## Calculated density, shear modulus and elastic constant C13 of crystals of space group P4/mmm that contain fluorine

The table below lists the density, shear modulus and elastic constant C13 of 10 crystals of space group P4/mmm that contain fluorine, as they were calculated with PBEsol in GPAW 26.7.0.

```json
[
  {"crystal": "Tl2BrF", "density (g/cm³)": 7.03, "shear modulus (GPa)": 7.4, "C13 (GPa)": 10.79},
  {"crystal": "CsGeI2F", "density (g/cm³)": 4.92, "shear modulus (GPa)": 15.5, "C13 (GPa)": 15.68},
  {"crystal": "Cs2CuSbF6", "density (g/cm³)": 4.85, "shear modulus (GPa)": 13.4, "C13 (GPa)": 17.19},
  {"crystal": "YH2F", "density (g/cm³)": 2.38, "shear modulus (GPa)": 20.1, "C13 (GPa)": 6.33},
  {"crystal": "TaSF2", "density (g/cm³)": 5.43, "shear modulus (GPa)": 48.2, "C13 (GPa)": 20.92},
  {"crystal": "Ba2SbF", "density (g/cm³)": 5.11, "shear modulus (GPa)": 22.9, "C13 (GPa)": 13.72},
  {"crystal": "AlPbS2F", "density (g/cm³)": 6.11, "shear modulus (GPa)": 59.6, "C13 (GPa)": 44.85},
  {"crystal": "Al2GaF9", "density (g/cm³)": 3.21, "shear modulus (GPa)": 70.7, "C13 (GPa)": 36.58},
  {"crystal": "Pb2SbF", "density (g/cm³)": 8.60, "shear modulus (GPa)": 21.1, "C13 (GPa)": 29.52},
  {"crystal": "BaAlS2F", "density (g/cm³)": 4.39, "shear modulus (GPa)": 56.8, "C13 (GPa)": 52.04}
]
```

The values of the density spanned the range between YH2F, with 2.38 g/cm³, and Pb2SbF, with 8.60 g/cm³. No clear relation between the density and the shear modulus appeared in this table.